Below are the volume per atom, Drude plasma energy and Fermi velocity of 9 crystals with the Heusler structure, all calculated with PBEsol using VASP.

| crystal | volume per atom (Å³) | Drude plasma energy (eV) | mean Fermi velocity (×10⁵ m/s) |
|---|---|---|---|
| Mg2AgAu | 17.4 | 8.2 | 12.767 |
| LiGa2Pt | 14.1 | 7.1 | 10.743 |
| LiAl2Pd | 13.8 | 7.1 | 10.726 |
| LiGa2Pd | 14.1 | 7.1 | 10.662 |
| LiIn2Pd | 17.3 | 6.8 | 10.463 |
| LuInAu2 | 19.7 | 6.7 | 9.068 |
| TaNbAl2 | 16.4 | 5.9 | 4.083 |
| MnNi2Si | 11.1 | 5.8 | 3.907 |
| Fe2CoRh | 12.1 | 5.5 | 2.904 |

The Fermi velocity and the Drude plasma energy tend to move together in this set: crystals with a higher Fermi velocity usually have a higher Drude plasma energy. The Drude plasma energy is highest for Mg2AgAu (8.2 eV) and lowest for Fe2CoRh (5.5 eV).